The table lists mean nearest-neighbour distance and net spin moment per atom for 9 crystals that contain cobalt, calculated with PBEsol in the unnamed code. Unlike the other columns, the mean atomic mass does not come from the calculations but from the formula.

| crystal | mean nearest-neighbour distance (Å) | net moment per atom (μB) | mean atomic mass (u) |
|---|---|---|---|
| CoNiPt (P3m1) | 2.485 | 0.92 | 104.24 |
| Co3W (Cu3Au type) | 2.511 | 0.14 | 90.16 |
| VCo2Ge2 (I4/mmm) | 2.366 | 0.14 | 62.81 |
| Co2Ni3Cu (C2/m) | 2.414 | 0.84 | 59.58 |
| Ti2Al3Co (Pmm2) | 2.626 | 0.04 | 39.27 |
| MnCoB2 (Pmc2_1) | 1.955 | 0.48 | 33.87 |
| TiCoO3 (R-3) | 1.902 | 0.60 | 30.96 |
| ScCrFeCoO6 (R3) | 1.938 | 0.80 | 30.77 |
| TiCoF6 (P4/mmm) | 1.875 | 0.38 | 27.60 |

A higher mean atomic mass mostly goes with a larger mean nearest-neighbour distance in this table. Compared with Ti2Al3Co, CoNiPt has a higher mean atomic mass (104.24 u against 39.27 u) but a smaller mean nearest-neighbour distance (2.485 Å against 2.626 Å), contrary to the tendency. Of all entries, Ti2Al3Co shows the largest mean nearest-neighbour distance (2.626 Å) and TiCoF6 the smallest (1.875 Å).